## Defect formation energy, outward shift of the neighbours and maximum shift of a host atom of point defects in crystals that contain selenium

Calculated defect formation energy, outward shift of the neighbours and maximum shift of a host atom of 8 point defects in crystals that contain selenium (MACE-MPA-0+D3(BJ), MACE).

| crystal | crystal structure | defect | defect formation energy (eV) | mean outward shift of neighbours (Å) | max. shift of a host atom (Å) |
|---|---|---|---|---|---|
| ZrHf3Te2Se6 | Pm | Se vacancy (site 1 of 6), cell of 23 atoms | 3.44 | 0.127 | 0.17 |
| BiSbTe2Se | – | Bi-on-Se antisite, sheet, cell of 20 atoms | 1.51 | 0.095 | 0.15 |
| HfPtSnSe6 | P3m1 | Hf vacancy, cell of 35 atoms | 6.33 | −0.057 | 0.33 |
| Mo2SeS3 | P3m1 | S vacancy (site 3 of 3), cell of 23 atoms | 3.16 | −0.003 | 0.09 |
| HfSn2SeS5 | P3m1 | S-on-Se antisite, cell of 36 atoms | −0.27 | −0.024 | 0.03 |
| Bi5SbTe5Se | P3m1 | Bi vacancy (site 1 of 5), cell of 35 atoms | 1.27 | −0.080 | 0.25 |
| Ga3InSe3S | P3m1 | Se vacancy (site 1 of 3), cell of 31 atoms | 1.70 | −0.332 | 0.35 |
| SnSe2 | – | Sn vacancy, sheet, cell of 35 atoms | 2.52 | −0.266 | 1.23 |

Of all entries, the Se vacancy in ZrHf3Te2Se6 has the largest outward shift of the neighbours and the Se vacancy in Ga3InSe3S the smallest outward shift of the neighbours, at 0.127 Å and −0.332 Å. Crystals with a larger outward shift of the neighbours mostly have a smaller maximum shift of a host atom. The trend does not hold for the Se vacancy in ZrHf3Te2Se6 and the S-on-Se antisite in HfSn2SeS5. The Se vacancy in ZrHf3Te2Se6 has the larger outward shift of the neighbours, 0.127 Å against −0.024 Å, but its maximum shift of a host atom is larger, 0.17 Å against 0.03 Å. The 3 crystals that contain tellurium have a mean outward shift of the neighbours of 0.047 Å, the others one of −0.136 Å.

The energies given are for neutral defects, taking the pure elements as the source and sink of atoms.